Minimum direct gaps of crystals that contain carbon

The 11 crystals that contain carbon in the table below were treated with optB88-vdW in VASP, and their calculated minimum direct gaps are listed. Structural relaxation had been performed separately, using HSE06+D3, before the properties were calculated. The column for mean atomic mass requires no calculation, since it is fixed by the formula of each crystal.

| crystal | structure | mean atomic mass (u) | minimum direct gap (eV) |
|---|---|---|---|
| CO2 | Pbcn | 14.67 | 6.5 |
| SiH9C3Cl | P2_1/m | 7.76 | 5.8 |
| SnH9C3Cl | P2_1/m | 14.23 | 4.7 |
| ZnH6C2 | P2_1/c | 10.61 | 4.4 |
| H4CSN2 | P2_1/c | 9.51 | 4.3 |
| TeH4CN2 | P2_1/c | 21.46 | 3.2 |
| H3C4O | P2_1/c | 8.38 | 2.9 |
| H12C11S | P-1 | 7.34 | 2.7 |
| RuC3Br2O3 | C2/m | 38.32 | 2.3 |
| H4C9N2O | C2/m | 9.76 | 1.5 |
| H2C7S6 | P-1 | 18.56 | 1.2 |

The data show no consistent trend linking the mean atomic mass to the minimum direct gap. CO2 shows the largest minimum direct gap (6.5 eV) and H2C7S6 the smallest (1.2 eV).